For each of 16 point defects in crystals that contain germanium, substitution energy and distance to the site's neighbours are given. These were obtained with PET-MAD-S 1.6, run in UPET.

| crystal | crystal structure | defect | substitution energy (eV) | mean distance to neighbours (Å) |
|---|---|---|---|---|
| Sr3Ge2As4 | P2_1/c | Se-doped, cell of 36 atoms | −1.109 | 2.5501 |
| Si2GeC | P3m1 | B-doped, cell of 32 atoms | −0.618 | 2.0469 |
| Mo3Ge | Pm-3n | Nb-doped, cell of 32 atoms | −0.425 | 2.8836 |
| Si4GeSn2C5 | Pm | In-doped, cell of 24 atoms | −0.418 | 2.3716 |
| ZnGeAsP | R3m | Ga-doped, cell of 28 atoms | −0.267 | 2.4070 |
| Si2Ge3Sn | P3m1 | In-doped, cell of 24 atoms | 0.087 | 2.5679 |
| SiGe2Sn | R3m | Sb-doped, cell of 28 atoms | 0.334 | 2.6396 |
| SiGe2SnO8 | C2/m | Ga-doped, cell of 48 atoms | 0.378 | 1.9647 |
| CoGe | P2_13 | As-doped, cell of 32 atoms | 0.397 | 2.6319 |
| Si3Ge4 | R3m | In-doped, cell of 42 atoms | 0.757 | 2.5587 |
| SiGe3Sn2 | P3m1 | Bi-doped, cell of 36 atoms | 0.761 | 2.7811 |
| Si3Ge2SnC2 | P3m1 | Sb-doped, cell of 32 atoms | 1.153 | 2.2029 |
| SiGe | Imm2 | Bi-doped, cell of 32 atoms | 1.486 | 2.6352 |
| Si2Ge | P-3m1 | C-doped, cell of 24 atoms | 1.760 | 2.0394 |
| WMoSi3Ge | P4mm | Sn-doped, cell of 24 atoms | 1.933 | 2.7425 |
| Sc2AgGeN4 | P-6m2 | Mo-doped, cell of 32 atoms | 2.447 | 2.0031 |

Nb-doped Mo3Ge has the largest distance to the site's neighbours in the table, at 2.8836 Å. Ga-doped SiGe2SnO8 has the smallest, at 1.9647 Å. No consistent trend links the distance to the site's neighbours to the substitution energy across these crystals. The 3 crystals that contain carbon have a mean distance to the site's neighbours of 2.2071 Å, the others a mean of 2.4927 Å. A close match in distance to the site's neighbours is found for B-doped Si2GeC and C-doped Si2Ge, at 2.0469 Å and 2.0394 Å. In substitution energy they are clearly apart, at −0.618 eV and 1.760 eV. Defect energies are for neutral defects, with atoms exchanged with the pure elements.